## Poisson's ratio, minimum optical phonon frequency and maximum zone-centre phonon frequency without LO shift of crystals of four elements

In this exercise we look at 11 crystals of four elements. Their Poisson's ratio, minimum optical phonon frequency and maximum zone-centre phonon frequency without LO shift were calculated with SevenNet-0, using SevenNet, and are listed in the table.

```
crystal     structure  Poisson's ratio  min. optical phonon at Γ (cm⁻¹)  max. phonon at Γ, no LO shift (cm⁻¹)
Al4NiAgRu2       R-3m           0.3916                               84                                   284
HfTi2MoO8        C2/m           0.3239                             -132                                   714
Ti2SiSnO8        Pmmm           0.3024                             -157                                   814
HfTiCrN3         Imm2           0.3542                              118                                   506
HfVMnOs         F-43m           0.4374                              102                                   165
TaNbCN          P-6m2           0.3112                               64                                   633
Sr2TaBiO6         R-3           0.3420                               56                                   727
HfTaVN3           P-6           0.3964                               72                                   575
In2NiAuPd2       P3m1           0.4554                               51                                   154
MoSn3TeS7         R3m           0.3019                               42                                   291
SrZrAl2O6      P4/mmm           0.2700                             -233                                   846
```

A higher minimum optical phonon frequency mostly goes with a higher Poisson's ratio in this table. Compare HfTiCrN3 with In2NiAuPd2. The minimum optical phonon frequency of HfTiCrN3 is higher (118 cm⁻¹ against 51 cm⁻¹), while its Poisson's ratio is lower (0.3542 against 0.4554). Negative entries in this phonon table are how imaginary frequencies are listed. When one appears, the structure is not stable in the form given.